### Table of Young's modulus, elastic constant C12, Debye temperature and maximum zone-centre phonon frequency without LO shift for crystals of space group P-6m2 that contain carbon

The table lists the Young's modulus, elastic constant C12, Debye temperature and maximum zone-centre phonon frequency without LO shift of 7 crystals of space group P-6m2 that contain carbon, calculated with PBEsol in VASP 6.6.1.

| crystal | Young's modulus (GPa) | C12 (GPa) | elastic Debye temperature (K) | max. phonon at Γ, no LO shift (cm⁻¹) |
|---|---|---|---|---|
| V2W3C5 | 547 | 228 | 658.10 | 744.96 |
| TaW2CN2 | 627 | 213 | 607.78 | 702.17 |
| TiW2CN2 | 651 | 208 | 705.37 | 723.13 |
| TaMo2CN2 | 604 | 196 | 712.40 | 682.65 |
| TiNb2CN2 | 425 | 191 | 729.99 | 672.75 |
| SiC | 375 | 91 | 1064.20 | 887.47 |
| CsCdCO3F | 52 | 48 | 263.50 | 1450.35 |

A higher Young's modulus tends to go with a higher elastic constant C12. The tendency fails for TiW2CN2 compared with V2W3C5: Young's modulus 651 GPa against 547 GPa, yet elastic constant C12 208 GPa against 228 GPa, so its elastic constant C12 is lower despite its higher Young's modulus. The elastic constant C12 ranges from 48 GPa for CsCdCO3F to 228 GPa for V2W3C5. Crystals that contain tungsten (3 in the table) average 216 GPa in elastic constant C12, the remaining ones 132 GPa.